For this report, 8 crystals of two elements were studied. Their bulk modulus and Poisson's ratio, as calculated with vdW-DF-cx in VASP 6.6.1, are shown in the table.

| crystal | structure | bulk modulus (GPa) | Poisson's ratio |
|---|---|---|---|
| SnC7 | P-43m | 270.8 | 0.213 |
| LaAl2 | cubic Laves | 71.0 | 0.226 |
| NbC | rock salt | 315.4 | 0.233 |
| GaSb | zinc blende | 50.3 | 0.257 |
| LaIn3 | Cu3Au type | 57.7 | 0.262 |
| MoSb | CsCl type | 175.9 | 0.272 |
| CO2 | P4_2/mnm | 5.3 | 0.283 |
| NaIn3 | Cu3Au type | 32.8 | 0.318 |

Among these crystals, the bulk modulus is highest for NbC (315.4 GPa) and lowest for CO2 (5.3 GPa). Crystals with a higher Poisson's ratio mostly have a lower bulk modulus, although this is a tendency and not a strict rule.

MoSb and GaSb go against this tendency. MoSb has the higher Poisson's ratio of the two (0.272 against 0.257), but its bulk modulus (175.9 GPa) is higher than that of GaSb (50.3 GPa). For the crystals that contain carbon, 3 in total, the mean bulk modulus is 197.2 GPa. For the rest it is 77.5 GPa.